Table of band gap and formation energy for crystals that contain lanthanum

The band gap and formation energy reported here for 15 crystals that contain lanthanum are calculated values. I obtained them with AM05, as implemented in SIESTA, and list them in the table. Unlike the other columns, the mean atomic mass is not a result of the calculations but is fixed by the formula.

```
crystal             band gap (eV)  mean atomic mass (u)  formation energy (eV/atom)
KLaTi2O6 (Amm2)             1.890                    37                       -3.15
Li3La (Cu3Au type)          0.000                    40                        0.30
KLaTiO4 (P4/nmm)            2.426                    41                       -3.08
NaLaZr2O6 (Fm-3m)           2.546                    44                       -3.13
Li3LaAsP (P3m1)             0.434                    44                       -1.01
LiLaCu2P2 (P-3m1)           0.000                    56                       -0.83
La5YO9 (P3m1)               3.786                    62                       -3.49
LaTaO4 (C2/m)               3.605                    64                       -3.19
LiLaCdP2 (Pmmm)             0.000                    64                       -0.79
La2O3 (R-3c)                3.823                    65                       -3.39
LaLuO3 (P3m1)               4.049                    72                       -3.47
LaNi2Ge2 (I4/mmm)           0.000                    80                       -0.69
LaZn (CsCl type)            0.000                   102                       -0.18
La4SbAs3 (Pm-3m)            0.000                   113                       -1.43
La2Bi (I4/mmm)              0.000                   162                       -0.75
```

On the whole, the formation energy falls as the band gap rises: where the band gap is larger, the formation energy is mostly lower. An exception is KLaTiO4: its band gap of 2.426 eV is larger than that of KLaTi2O6 (1.890 eV), but its formation energy is higher, -3.08 eV/atom compared with -3.15 eV/atom. Splitting the table, the 7 crystals that contain oxygen average 3.161 eV in band gap, while the others average 0.054 eV.